**Formation energy and volume per atom computed for a set of crystals that contain rhenium**

For 14 crystals that contain rhenium, the formation energy and volume per atom were calculated with rev-vdW-DF2 in CP2K 2026.2 and are given in the table. The mean atomic mass follows from the chemical formula alone. A calculated result does not prove that a crystal can be made. Some of the crystals in this set exist only on paper.

```json
[
  {"crystal": "Nb2ReWS8", "structure": "Pmm2", "formation energy (eV/atom)": -1.10, "volume per atom (Å³)": 18.5, "mean atomic mass (u)": 67.70},
  {"crystal": "ReWMo2S8", "structure": "Pmm2", "formation energy (eV/atom)": -0.90, "volume per atom (Å³)": 18.0, "mean atomic mass (u)": 68.20},
  {"crystal": "ReMoS4", "structure": "Pmma", "formation energy (eV/atom)": -0.80, "volume per atom (Å³)": 17.6, "mean atomic mass (u)": 68.40},
  {"crystal": "ReMo3Se2S6", "structure": "P3m1", "formation energy (eV/atom)": -0.83, "volume per atom (Å³)": 18.4, "mean atomic mass (u)": 68.70},
  {"crystal": "Nb3ReSe4S4", "structure": "P3m1", "formation energy (eV/atom)": -0.85, "volume per atom (Å³)": 20.6, "mean atomic mass (u)": 75.75},
  {"crystal": "ReMoSe2S2", "structure": "R3m", "formation energy (eV/atom)": -0.54, "volume per atom (Å³)": 19.2, "mean atomic mass (u)": 84.04},
  {"crystal": "PtReS4", "structure": "C2/m", "formation energy (eV/atom)": -0.40, "volume per atom (Å³)": 18.4, "mean atomic mass (u)": 84.92},
  {"crystal": "Re2SeS3", "structure": "P3m1", "formation energy (eV/atom)": -0.35, "volume per atom (Å³)": 18.2, "mean atomic mass (u)": 91.26},
  {"crystal": "NbReSe3S", "structure": "P3m1", "formation energy (eV/atom)": -0.56, "volume per atom (Å³)": 20.8, "mean atomic mass (u)": 91.35},
  {"crystal": "TiReTe2S2", "structure": "P3m1", "formation energy (eV/atom)": -0.56, "volume per atom (Å³)": 22.5, "mean atomic mass (u)": 92.23},
  {"crystal": "ReMoSe4", "structure": "P2_1/m", "formation energy (eV/atom)": -0.40, "volume per atom (Å³)": 21.1, "mean atomic mass (u)": 99.67},
  {"crystal": "Re4Se5S3", "structure": "P3m1", "formation energy (eV/atom)": -0.21, "volume per atom (Å³)": 19.0, "mean atomic mass (u)": 102.99},
  {"crystal": "ReW3Se8", "structure": "Pmm2", "formation energy (eV/atom)": -0.41, "volume per atom (Å³)": 20.9, "mean atomic mass (u)": 114.12},
  {"crystal": "ReTeS", "structure": "P-6m2", "formation energy (eV/atom)": 0.00, "volume per atom (Å³)": 21.5, "mean atomic mass (u)": 115.29}
]
```

Of all entries, TiReTe2S2 has the largest volume per atom (22.5 Å³) and ReMoS4 the smallest volume per atom (17.6 Å³). As a tendency, the mean atomic mass increases with the volume per atom. Nb2ReWS8 and Re2SeS3 are one exception to this tendency: Nb2ReWS8 has the larger volume per atom (18.5 Å³ against 18.2 Å³), yet its mean atomic mass is lower (67.70 u against 91.26 u).